## A table of bulk modulus, estimated Vickers hardness and volume per atom for crystals that contain arsenic

The values in the table below are the bulk modulus, estimated Vickers hardness and volume per atom of 12 crystals that contain arsenic, calculated with PET-OMAD-S+D3(BJ) using UPET.

| crystal | structure | bulk modulus (GPa) | estimated Vickers hardness (GPa) | volume per atom (Å³) |
|---|---|---|---|---|
| Al6SbAsP4 | Cm | 78.5 | 6 | 21.5 |
| Al2In4B2Sb3As5 | P1 | 65.1 | 4 | 23.9 |
| Ga2In2SbAsP2 | Cm | 62.6 | 4 | 24.6 |
| In5SbAs2P2 | I-4m2 | 59.4 | 4 | 27.4 |
| Al2In3As5 | Imm2 | 63.9 | 4 | 25.1 |
| Al2In4B2Sb3As5 | C2 | 66.8 | 5 | 23.9 |
| Al5In3As4P4 | P1 | 73.6 | 5 | 22.7 |
| Al4As3P | Amm2 | 77.1 | 6 | 21.6 |
| Al2B2AsP3 | Amm2 | 110.6 | 9 | 15.8 |
| AlGaIn2As2P2 | Fmm2 | 70.5 | 5 | 23.3 |
| Al6GaAs6P | Imm2 | 74.0 | 6 | 21.9 |
| In3SbAsP | Imm2 | 56.6 | 3 | 28.3 |

The volume per atom ranges from 15.8 Å³ for Al2B2AsP3 up to 28.3 Å³ for In3SbAsP. The bulk modulus and the volume per atom broadly run against each other here, so that a higher bulk modulus usually comes with a smaller volume per atom. Al2In3As5 and Ga2In2SbAsP2 go against the trend. With a bulk modulus of 63.9 GPa, Al2In3As5 lies above Ga2In2SbAsP2 at 62.6 GPa, while its volume per atom is larger, at 25.1 Å³ against 24.6 Å³. Among the crystals that contain indium, of which there are 8, the mean volume per atom comes to 24.9 Å³. The other crystals have a mean of 20.2 Å³.